16 crystals of space group R3m. Columns: minimum direct gaps. Values calculated with r2SCAN, run in VASP 6.6.1. Input structures: relaxed with PBE+D3(BJ). Note on mean atomic mass: derived from the formula only.

```
crystal,minimum direct gap (eV),mean atomic mass (u)
AlBiO3,3.347,57
LiInPCl,1.896,47
HfSeS,1.328,97
Al2SeS,2.820,41
BiSb3Te6,0.147,134
ZrSeS,1.244,67
CdPbTe2,0.994,144
W2SeS3,1.586,90
WS2,2.059,83
Ga4TeSeS2,0.740,69
LiInPBr,1.663,58
TiTeSe,0.568,85
Sb4Te3S3,0.266,97
MoAsF,1.560,63
In4Se3S,0.770,91
LiInPI,1.306,70
```

Range of minimum direct gap: from 0.147 eV for BiSb3Te6 to 3.347 eV for AlBiO3. In most rows a higher mean atomic mass goes with a smaller minimum direct gap. HfSeS and Ga4TeSeS2 go against the trend. Mean atomic mass: 97 u and 69 u. Minimum direct gap: 1.328 eV and 0.740 eV, so the minimum direct gap of HfSeS is larger. Down the group, minimum direct gap falls at each step: LiInPCl 1.896 eV, LiInPBr 1.663 eV, LiInPI 1.306 eV.